## Results for films that contain manganese: maximum atomic spin moment and density of states near the Fermi level

Listed below are 8 films that contain manganese together with their maximum atomic spin moment and density of states near the Fermi level, as obtained from calculations with PBEsol in Quantum ESPRESSO.

| crystal | crystal structure | film | max. spin moment of an atom (μB) | DOS within 0.2 eV of the Fermi level (states/eV per atom) |
|---|---|---|---|---|
| MnO2(001) | rutile | 5.7 Å | 2.4 | 0.408 |
| Mn2AuIr(110) | P4/mmm | 7.9 Å | 3.8 | 1.083 |
| MnNi2Sn(110) | Heusler | 6.3 Å | 3.7 | 0.598 |
| LaMnSi2(001) | Cmcm | 4.0 Å | 2.9 | 0.689 |
| Mn2RuGe(100) | Ama2 | 6.1 Å | 3.0 | 1.019 |
| Mn2Co(001) | Fmmm | 6.0 Å | 1.7 | 2.128 |
| MnSb(11-20) | NiAs type | 8.0 Å | 3.4 | 0.649 |
| MnBe3(111) | Cu3Au type | 7.4 Å | 0.1 | 0.512 |

Knowledge of the maximum atomic spin moment of a crystal in this table gives little indication of its density of states near the Fermi level.